Computed band gap, mean nearest-neighbour distance and net spin moment per atom across crystals that contain oxygen

For 10 crystals that contain oxygen, the table gives band gap, mean nearest-neighbour distance and net spin moment per atom. The values come from PBEsol calculations that I run in the unnamed code. The column with the mean atomic mass needs no calculation beyond the formula.

| crystal | mean atomic mass (u) | band gap (eV) | mean nearest-neighbour distance (Å) | net moment per atom (μB) |
|---|---|---|---|---|
| Hf3VO8 (C2/m) | 60 | 0.00 | 1.9905 | 0.08 |
| Sr2TiRuO6 (I4/m) | 42 | 0.00 | 2.0827 | 0.20 |
| CaRuO3 (I4/mcm) | 38 | 0.00 | 2.0264 | 0.07 |
| MnAlBi2O6 (R3) | 60 | 0.00 | 2.0035 | 0.40 |
| ZnCdNi4O8 (F-43m) | 39 | 0.00 | 1.9517 | 0.28 |
| TiVMnFeO6 (R3) | 31 | 0.00 | 1.9096 | 0.80 |
| Sm2NbVO8 (I-4) | 48 | 0.00 | 1.8897 | 0.83 |
| TiVO4 (I-4m2) | 27 | 0.00 | 1.9081 | 0.16 |
| VCoAsO6 (Cc) | 31 | 0.19 | 1.7225 | 0.33 |
| Ta2NiO6 (P-1) | 57 | 0.91 | 1.8476 | 0.22 |

The mean nearest-neighbour distance is largest for Sr2TiRuO6, at 2.0827 Å, and smallest for VCoAsO6, at 1.7225 Å. On the whole, the mean nearest-neighbour distance falls as the band gap rises: where the band gap is larger, the mean nearest-neighbour distance tends to be smaller. Ta2NiO6 and VCoAsO6 go against this: Ta2NiO6 has the larger band gap (0.91 eV against 0.19 eV), yet its mean nearest-neighbour distance is larger, 1.8476 Å against 1.7225 Å. PBEsol usually gives band gaps smaller than the measured values.